Band gaps across crystals of space group R-3

The table below collects the band gaps for 8 crystals of space group R-3, computed with WC in GPAW. These calculations start from structures relaxed earlier with another method, namely r2SCAN. Unlike the other columns, the mean atomic mass follows from the formula alone.

| crystal | mean atomic mass (u) | band gap (eV) |
|---|---|---|
| HfCdO3 | 67.8 | 2.887 |
| ZnPbO3 | 64.1 | 0.000 |
| MgHfO3 | 50.2 | 4.921 |
| NbAl10W | 45.5 | 0.000 |
| MgNi4S6 | 41.0 | 0.000 |
| NbAl10Mo | 38.2 | 0.000 |
| MnGeO3 | 35.1 | 1.069 |
| TiZnO3 | 32.2 | 3.057 |

There is no obvious connection in this table between the mean atomic mass of a crystal and its band gap. If we take just the 5 crystals that contain oxygen, their band gap averages 2.387 eV, against 0.000 eV for the other crystals.